For 9 point defects in crystals that contain gallium, the maximum gap near the Fermi level and distance to the site's neighbours were calculated with r2SCAN using the unnamed plane-wave code. The values are given below.

| crystal | crystal structure | defect | max. gap near the Fermi level (eV) | mean distance to neighbours (Å) |
|---|---|---|---|---|
| GaN | zinc blende | Pt-doped, cell of 54 atoms | 0.68 | 2.100 |
| Ga7SbAs3P3 | Imm2 | S-doped, cell of 28 atoms | 0.78 | 2.459 |
| AgGaS2 | I-42d | As-doped, cell of 32 atoms | 0.94 | 2.482 |
| Sc3GaN4 | R-3m | O-doped, cell of 32 atoms | 0.95 | 2.255 |
| LaGaO3 | R-3c | 16.7% P | 1.14 | 2.501 |
| Ga2Te5 | I4/m | 12.5% Zn | 1.24 | 2.667 |
| Ga2AsP | P-4m2 | Te-doped, cell of 32 atoms | 1.32 | 2.673 |
| GaIn2P3 | Imm2 | Zn-doped, cell of 30 atoms | 1.35 | 2.386 |
| GaP | zinc blende | 12.5% Na | 1.36 | 2.778 |

Distance to the site's neighbours and maximum gap near the Fermi level follow each other loosely: the crystals with a larger distance to the site's neighbours are mostly those with a larger maximum gap near the Fermi level. Exceptions exist, such as LaGaO3 with 16.7% P compared with Zn-doped GaIn2P3. The distance to the site's neighbours of LaGaO3 with 16.7% P (2.501 Å) is larger than that of Zn-doped GaIn2P3 (2.386 Å), but its maximum gap near the Fermi level (1.14 eV) is smaller than 1.35 eV. The smallest distance to the site's neighbours is obtained for Pt-doped GaN (2.100 Å) and the largest distance to the site's neighbours for GaP with 12.5% Na (2.778 Å).